## The band gaps of crystals of space group P6_3/mmc

The table lists the calculated band gaps of 7 crystals of space group P6_3/mmc, obtained at the HSE03 level with VASP 6.6.1. Before these calculations, the crystal structures had been relaxed with r2SCAN. No calculation was needed for the mean atomic mass, which followed from each formula.

| crystal | mean atomic mass (u) | band gap (eV) |
|---|---|---|
| Na2CO3 | 17.66 | 4.9 |
| ScZn4AlO7 | 34.27 | 3.4 |
| Zn4AlInO7 | 39.64 | 2.7 |
| Zn4AlGaO7 | 36.17 | 2.7 |
| GaInS3 | 56.14 | 0.7 |
| Ge | 72.63 | 0.3 |
| GaInSe3 | 84.29 | 0.0 |

The largest band gap belonged to Na2CO3 (4.9 eV), the smallest to GaInSe3 (0.0 eV). Broadly, the crystals with the larger band gaps were those with the lower mean atomic masses.